The density of states near the Fermi level and maximum atomic spin moment of crystals that contain hafnium

For 6 crystals that contain hafnium we have calculated the density of states near the Fermi level and maximum atomic spin moment with LDA, using FLEUR MaX-R8.1, and the results are collected in the following table. The geometry of each crystal comes from an earlier relaxation with PBE+D3(BJ), which is a different method from the one used here. The mean atomic mass needs no calculation of this kind, since the formula determines it.

```
crystal	DOS within 0.2 eV of the Fermi level (states/eV per atom)	mean atomic mass (u)	max. spin moment of an atom (μB)
HfVS4 (P2/m)	0.6	59.61	0.72
Hf2VS6 (C2/m)	0.5	66.70	0.72
Hf2MoS6 (C2/m)	0.6	71.70	0.00
HfVSe4 (P-3m1)	0.4	90.89	0.97
ZrHfVTe6 (P3m1)	0.5	120.70	1.16
HfVPtTe6 (P3m1)	0.5	132.23	1.47
```

- Of all the crystals in the table, HfVPtTe6 has the largest maximum atomic spin moment, 1.47 μB, and Hf2MoS6 the smallest, 0.00 μB.
- The mean atomic mass tends to follow the maximum atomic spin moment. Crystals whose maximum atomic spin moment is larger mostly show a higher mean atomic mass, though not in every case.
- Compare HfVS4 with Hf2MoS6. The maximum atomic spin moment is 0.72 μB for HfVS4 and 0.00 μB for Hf2MoS6, so that of HfVS4 is larger. Even so, the mean atomic mass of HfVS4, 59.61 u, is lower than that of Hf2MoS6, 71.70 u.
- It is useful to split the table. The 3 crystals that contain sulfur average 0.48 μB in maximum atomic spin moment, while the others average 1.20 μB.